Defect formation energy, maximum shift of a host atom and maximum gap near the Fermi level for a set of hydrogen interstitials: calculated values

This section reports calculated defect formation energy, maximum shift of a host atom and maximum gap near the Fermi level for 10 hydrogen interstitials. All values were obtained with PBEsol as implemented in the unnamed code.

| crystal | crystal structure | defect | defect formation energy (eV) | max. shift of a host atom (Å) | max. gap near the Fermi level (eV) |
|---|---|---|---|---|---|
| Ga3AlN4 | Cm | H interstitial, cell of 33 atoms | 2.93 | 0.5 | 2.25 |
| ScInSiGeO7 | P1 | H interstitial, cell of 34 atoms | 1.20 | 0.7 | 3.10 |
| LiHS | Ama2 | H interstitial, cell of 49 atoms | 1.90 | 1.5 | 3.22 |
| GaN | wurtzite | H interstitial, +2% biaxial strain in the (0001) plane, cell of 37 atoms | 2.51 | 0.7 | 1.67 |
| ZnO | R3m | H interstitial, cell of 33 atoms | 1.06 | 0.6 | 0.54 |
| Al2S3 | R-3c | H interstitial, cell of 41 atoms | 2.02 | 0.2 | 1.98 |
| LiH2N | I-4 | H interstitial, cell of 65 atoms | 1.79 | 0.7 | 2.88 |
| MgO | wurtzite | H interstitial, cell of 37 atoms | 2.50 | 0.8 | 3.23 |
| In2O3 | R-3c | H interstitial, cell of 41 atoms | 0.46 | 0.4 | 1.03 |
| Al2AsP | P3m1 | H interstitial, cell of 49 atoms | 1.82 | 0.6 | 0.97 |

Of the crystals in the table, the H interstitial in LiHS has the largest maximum shift of a host atom at 1.5 Å, and the H interstitial in Al2S3 the smallest at 0.2 Å. Crystals with a larger maximum shift of a host atom tend to have a larger maximum gap near the Fermi level as well, although the relation is not strict. One departure from the trend concerns the H interstitial in ZnO and the H interstitial in Al2S3. With a maximum shift of a host atom of 0.6 Å, the H interstitial in ZnO lies above the H interstitial in Al2S3 at 0.2 Å, but its maximum gap near the Fermi level, 0.54 eV, is smaller than that of the H interstitial in Al2S3, 1.98 eV. The comparison of the H interstitial in GaN with the H interstitial in Ga3AlN4 gives a further counterexample. Here the H interstitial in GaN has the larger maximum shift of a host atom (0.7 Å versus 0.5 Å), and its maximum gap near the Fermi level, at 1.67 eV, is nevertheless smaller than the value of 2.25 eV for the H interstitial in Ga3AlN4. For the 3 crystals that contain aluminium, the maximum shift of a host atom averages 0.4 Å. The corresponding figure for the other crystals is 0.8 Å.